The volume per atom, formation energy, lattice parameter c and density of 6 crystals of space group I-42d were calculated with optPBE-vdW in VASP 6.6.1 and are listed below.

| crystal | volume per atom (Å³) | formation energy (eV/atom) | c (Å) | density (g/cm³) |
|---|---|---|---|---|
| InCuTe2 | 31.796 | −0.26 | 12.71 | 5.661 |
| AlAuTe2 | 31.254 | −0.29 | 12.37 | 6.364 |
| AlAgTe2 | 31.798 | −0.37 | 12.23 | 5.092 |
| CuInS2 | 22.197 | −0.59 | 11.30 | 4.535 |
| NaAlTe2 | 34.542 | −0.73 | 10.74 | 3.668 |
| LiAlS2 | 20.079 | −1.48 | 10.31 | 2.027 |

Without exception, the order by lattice parameter c repeats the order by formation energy.